The table lists the band gaps of 9 crystals of space group I-4m2 that contain sulfur, calculated with HSE06 in VASP. The crystal structures were relaxed beforehand with r2SCAN. Unlike the other columns, the mean atomic mass comes from the formula alone and was not calculated.

| crystal | band gap (eV) | mean atomic mass (u) |
|---|---|---|
| Zn3TeS2 | 2.188 | 64.64 |
| In2CuAsS2 | 0.662 | 72.04 |
| Mg2Zn2CdS5 | 3.249 | 45.21 |
| Hg3TeS2 | 0.000 | 132.25 |
| MgHg4S5 | 0.978 | 98.70 |
| Mg3Hg2S5 | 1.966 | 63.44 |
| HfSnS4 | 1.647 | 70.91 |
| HfTiSi2S8 | 1.844 | 44.92 |
| Ga2CuAsS2 | 1.199 | 57.01 |

No crystal in the table has a band gap above that of Mg2Zn2CdS5, which is 3.249 eV, and none has one below that of Hg3TeS2, which is 0.000 eV. There is a general trend in the table. When the band gap is larger, the mean atomic mass is in most cases lower. An exception can be seen in Zn3TeS2 and HfTiSi2S8. With a band gap of 2.188 eV against 1.844 eV, Zn3TeS2 has the larger band gap, and still its mean atomic mass is higher: 64.64 u against 44.92 u for HfTiSi2S8. The 3 crystals that contain mercury have a mean band gap of 0.981 eV. For the others, the mean is 1.798 eV.